Calculated band gaps of crystals that contain selenium

Calculations with mTASK in VASP 6.6.1 give the band gaps listed below for 15 crystals that contain selenium. The structures entering these calculations were taken from an earlier relaxation with HSE06+D3. The mean atomic masses are obtained from the formulas, not from the calculations.

| crystal | structure | mean atomic mass (u) | band gap (eV) |
|---|---|---|---|
| MoSe2 | P6_3/mmc | 85 | 1.40 |
| Mo2SeS3 | Pm | 61 | 1.35 |
| GaSe | R-3m | 74 | 2.29 |
| Mg2Al2Se5 | P-3m1 | 55 | 3.22 |
| P4Se3S3 | P2_1 | 46 | 3.22 |
| Sb2TeSe2 | R-3m | 106 | 0.96 |
| Se2C | rutile | 57 | 3.54 |
| SiSe2 | CdI2 type | 62 | 1.58 |
| Bi2TeSe2 | R-3m | 141 | 1.68 |
| H4SeCN2 | P2_1/c | 15 | 5.71 |
| SiSeS | P2/m | 46 | 1.70 |
| Ga7InTe3Se5 | P3m1 | 86 | 1.31 |
| P2Se3 | P2_1/c | 60 | 3.01 |
| Se2C | P4_2/mnm | 57 | 3.54 |
| SeCO | R3m | 36 | 5.66 |

On the whole, a larger band gap goes together with a lower mean atomic mass in this table. An exception is found in Se2C (rutile) and SiSeS: although the band gap of Se2C (rutile) is larger (3.54 eV against 1.70 eV), its mean atomic mass is higher than that of SiSeS (57 u against 46 u). For Bi2TeSe2 and SiSeS, the band gap is nearly equal (1.68 eV and 1.70 eV), while the mean atomic mass differs markedly (141 u and 46 u). The 4 crystals that contain carbon have a mean band gap of 4.61 eV, while the others have a mean of 1.97 eV. Of all crystals listed, H4SeCN2 has the largest band gap (5.71 eV), while Sb2TeSe2 has the smallest (0.96 eV).